## Density of states near the Fermi level, degree of spin polarisation near the Fermi level and maximum atomic spin moment of crystals of space group P4/nmm

For 6 crystals of space group P4/nmm, we calculated the density of states near the Fermi level, degree of spin polarisation near the Fermi level and maximum atomic spin moment with AM05, using SIESTA 5.4.2. The results are collected in the table below. Before these calculations, the structures had been relaxed with PBE. The column with the mean atomic mass needs no calculation, since the formula fixes it.

| crystal | DOS within 0.2 eV of the Fermi level (states/eV per atom) | mean atomic mass (u) | degree of spin polarisation (%) | max. spin moment of an atom (μB) |
|---|---|---|---|---|
| CrBiPO | 0.4 | 77 | 18 | 2.05 |
| NaMnSb | 0.6 | 67 | 30 | 3.80 |
| LaCrPO | 0.3 | 59 | 27 | 2.06 |
| CrSbPO | 0.5 | 55 | 6 | 1.96 |
| NaMnAs | 0.7 | 51 | 9 | 1.95 |
| NaMnP | 0.6 | 36 | 36 | 1.43 |

At the top of the range in maximum atomic spin moment sits NaMnSb with 3.80 μB, and at the bottom NaMnP with 1.43 μB. In most cases, the crystal with the higher mean atomic mass also has the larger maximum atomic spin moment. Compare CrBiPO and NaMnSb: CrBiPO has a higher mean atomic mass, 77 u against 67 u, and still its maximum atomic spin moment of 2.05 μB is smaller than the 3.80 μB of NaMnSb. The series NaMnP 1.43 μB, NaMnAs 1.95 μB, NaMnSb 3.80 μB replaces one element by the next heavier member of its group, and the maximum atomic spin moment grows each time.